A table of crystals that contain tungsten: volume per atom and density

Here are 8 crystals that contain tungsten, each with its volume per atom and density as calculated using AM05 in VASP.

```
crystal          volume per atom (Å³)  density (g/cm³)
NbW6 (I4/mmm)                   15.72           18.045
W2C (Pbcn)                      12.20           17.222
W4N3 (I4/mmm)                   10.88           16.949
NbW (CsCl type)                 16.38           14.030
WSiGe (Amm2)                    14.04           11.220
WSiO4 (Pnc2)                     9.26            8.246
NbWO4 (P-42_1m)                 11.53            8.180
AlGaW2S8 (Cm)                   18.12            5.505
```

The volume per atom and the density show no clear relation to each other here. Density follows directly from two numbers: the mean atomic mass and the volume per atom. Dividing the first, in u, by the second, in Å³, and multiplying by 1.6605 gives the density in g/cm³. For density, NbW6 sits at the upper end of the table with 18.045 g/cm³ and AlGaW2S8 at the lower end with 5.505 g/cm³.